PW91 calculations in SIESTA 5.4.2 give the density and effective hole mass shown below for 9 crystals that contain hafnium.

| crystal | structure | density (g/cm³) | hole mass (mₑ) |
|---|---|---|---|
| HfO2 | P2_1/c | 9.9 | 2.40 |
| HfNiSi | half-Heusler | 9.1 | 0.71 |
| HfTiPb2O6 | Amm2 | 8.9 | 0.58 |
| SrHfTiPbO6 | Pmm2 | 7.5 | 0.56 |
| ZrHfO4 | Cmmm | 7.2 | 2.04 |
| Ba2HfTiO6 | Amm2 | 7.0 | 1.26 |
| HfGeSn2O8 | Immm | 7.0 | 1.71 |
| SrHfTiSnO6 | Pmm2 | 6.4 | 0.55 |
| KHfPBr2 | P-6m2 | 4.3 | 1.22 |

In this set, the density does not follow the effective hole mass in any clear way. Mean effective hole mass: 0.74 mₑ for the 4 crystals that contain titanium, 1.62 mₑ for the others.